## The elastic constant C11, transverse speed of sound, mean nearest-neighbour distance and Young's modulus of crystals that contain iodine, calculated

This table holds elastic constant C11, transverse speed of sound, mean nearest-neighbour distance and Young's modulus of 10 crystals that contain iodine, all worked out by calculation in UPET with PET-OMAD-S.

| crystal | structure | C11 (GPa) | transverse speed of sound (km/s) | mean nearest-neighbour distance (Å) | Young's modulus (GPa) |
|---|---|---|---|---|---|
| La3C2I | P-3m1 | 107 | 1.701 | 2.7501 | 51.6 |
| Sr2BIN2 | R-3m | 77 | 1.684 | 2.0831 | 32.5 |
| AgI | rock salt | 69 | 1.305 | 2.9931 | 33.9 |
| SrI2 | fluorite | 51 | 1.324 | 3.4216 | 21.6 |
| NaIO4 | I4_1/a | 48 | 1.699 | 1.9498 | 31.1 |
| BaHI | P4/nmm | 47 | 1.732 | 2.9392 | 39.8 |
| RbSnI3 | cubic perovskite | 42 | 1.227 | 3.3076 | 16.8 |
| BaICl | P4/nmm | 40 | 1.562 | 3.2375 | 30.9 |
| CsI | rock salt | 22 | 0.985 | 3.8156 | 9.9 |
| K2IBr | P4/mmm | 21 | 1.468 | 3.3996 | 16.6 |

- At the top of the range in mean nearest-neighbour distance stands CsI, with 3.8156 Å. At the bottom stands NaIO4, with 1.9498 Å.
- A higher Young's modulus tends to go with a smaller mean nearest-neighbour distance, though not in every case.
- BaHI and NaIO4 are an exception. The Young's modulus of BaHI, 39.8 GPa, exceeds that of NaIO4, 31.1 GPa, yet the mean nearest-neighbour distance of BaHI is larger: 2.9392 Å against 1.9498 Å.
- The Young's modulus hardly differs between NaIO4 and BaICl, 31.1 GPa and 30.9 GPa. Their mean nearest-neighbour distance does: 1.9498 Å and 3.2375 Å.